### Formation energy, volume per atom, density and band gap across a set of crystals of space group Immm that contain oxygen

Below are the formation energy, volume per atom, density and band gap of 17 crystals of space group Immm that contain oxygen. All values come from calculations with PBE in GPAW.

```
crystal	formation energy (eV/atom)	volume per atom (Å³)	density (g/cm³)	band gap (eV)
Na2CrO2	-1.40	13.9	3.11	0.000
Na2CuO2	-1.03	13.6	3.47	0.000
GePb3O8	-0.97	13.4	8.51	0.000
Na2NiO2	-1.18	12.6	3.59	0.602
SiSn3O8	-1.78	11.4	6.24	1.278
Mg2CdO3	-2.05	11.1	5.23	1.646
Ti3GeO8	-2.63	10.5	4.55	1.399
Ge3SnO8	-1.57	10.5	6.15	0.853
ZrHf2Si4SnO16	-2.59	10.4	6.20	2.143
HfSi2SnO8	-2.38	10.4	6.43	2.313
ZrSiGe2O8	-2.18	10.2	5.31	2.028
SiGe2SnO8	-1.78	10.1	5.78	1.634
WSiGe2O8	-1.79	9.9	6.75	0.000
Mg2ZnO3	-2.22	9.8	4.58	2.693
Si2GeSnO8	-1.98	9.6	5.42	2.126
HfSi3O8	-2.60	9.4	5.76	3.572
TiSi3O8	-2.58	8.8	4.09	1.790
```

Taken over the whole table, a lower formation energy is mostly found together with a larger band gap. The tendency does not hold for Mg2ZnO3 and Ti3GeO8. Of the two, Mg2ZnO3 has the larger band gap (2.693 eV against 1.399 eV), while its formation energy is higher: -2.22 eV/atom against -2.63 eV/atom. Likewise, Ge3SnO8 has a larger band gap than WSiGe2O8 (0.853 eV and 0.000 eV, respectively), but the formation energy of Ge3SnO8 is higher, at -1.57 eV/atom against -1.79 eV/atom. On average, the band gap is 2.676 eV for the 3 crystals that contain hafnium and 1.146 eV for the rest. Densities here may be slightly too low, since PBE usually gives volumes slightly larger than measured.